# Maximum shift of a host atom and outward shift of the neighbours for a set of zinc vacancies in crystals that contain oxygen

This table covers 7 zinc vacancies in crystals that contain oxygen. For each, it gives the maximum shift of a host atom and outward shift of the neighbours, calculated with MACE-MPA-0+D3(BJ) in MACE 0.3.16.

| crystal | crystal structure | defect | max. shift of a host atom (Å) | mean outward shift of neighbours (Å) |
|---|---|---|---|---|
| CaZn5O6 | P3m1 | Zn vacancy (site 4 of 5), cell of 35 atoms | 0.443 | 0.251 |
| MgZnO2 | R3m | Zn vacancy, cell of 27 atoms | 0.222 | 0.189 |
| Zn3CdO4 | P3m1 | Zn vacancy (site 1 of 3), cell of 31 atoms | 0.281 | 0.164 |
| ZnO | zinc blende | Zn vacancy, cell of 31 atoms | 0.131 | 0.131 |
| ZnCdSn2O6 | R3 | Zn vacancy, cell of 39 atoms | 0.161 | 0.084 |
| Mg2ZnO3 | P-3m1 | Zn vacancy, cell of 23 atoms | 0.077 | 0.074 |
| Ba2ZnWO6 | Fm-3m | Zn vacancy, cell of 39 atoms | 0.098 | 0.051 |

- The outward shift of the neighbours is largest for the Zn vacancy in CaZn5O6, at 0.251 Å, and smallest for the Zn vacancy in Ba2ZnWO6, at 0.051 Å.
- Maximum shift of a host atom and outward shift of the neighbours mostly rise together. A larger maximum shift of a host atom usually comes with a larger outward shift of the neighbours.
- Compare the Zn vacancy in Zn3CdO4 with the Zn vacancy in MgZnO2. The maximum shift of a host atom of the Zn vacancy in Zn3CdO4 is larger, at 0.281 Å against 0.222 Å. But its outward shift of the neighbours is smaller, at 0.164 Å against 0.189 Å.